## Results on volume per atom, maximum zone-centre phonon frequency without LO shift, band gap and density for crystals that contain barium

For 9 crystals that contain barium, volume per atom, maximum zone-centre phonon frequency without LO shift, band gap and density were calculated with the unnamed code at the PBEsol level, and the results are collected below.

```
crystal         structure  volume per atom (Å³)  max. phonon at Γ, no LO shift (cm⁻¹)  band gap (eV)  density (g/cm³)
Ba2ScSbO6          P4/mmm                13.824                                703.92            0.7              6.5
Ba2Sc3GaO8             P3                17.491                                875.08            3.3              4.1
Ba2SrCaCu4Bi4        C2/m                27.345                                166.36            0.0              7.6
Ba2TaInO6           Fm-3m                14.142                                812.33            4.3              7.8
Ba2TaBiO6           Fm-3m                15.737                                803.83            2.5              8.0
BaPtSb              P-6m2                28.787                                179.04            0.0              8.7
Ba2GaIn3O8             P3                18.107                                833.34            1.6              5.4
BaMg3Nb2Al2O12       I4mm                12.509                                942.41            1.0              4.3
BaSO3              P2_1/m                15.963                                941.33            4.3              4.5
```

Looking across the table, maximum zone-centre phonon frequency without LO shift tends to fall as density rises, although the trend is not strict. For Ba2TaInO6 and Ba2ScSbO6, things go the other way: Ba2TaInO6 leads in density with 7.8 g/cm³ against 6.5 g/cm³, but its maximum zone-centre phonon frequency without LO shift is higher, at 812.33 cm⁻¹ compared with 703.92 cm⁻¹. Ranked by density, BaPtSb stands at the top with 8.7 g/cm³ and Ba2Sc3GaO8 at the bottom with 4.1 g/cm³.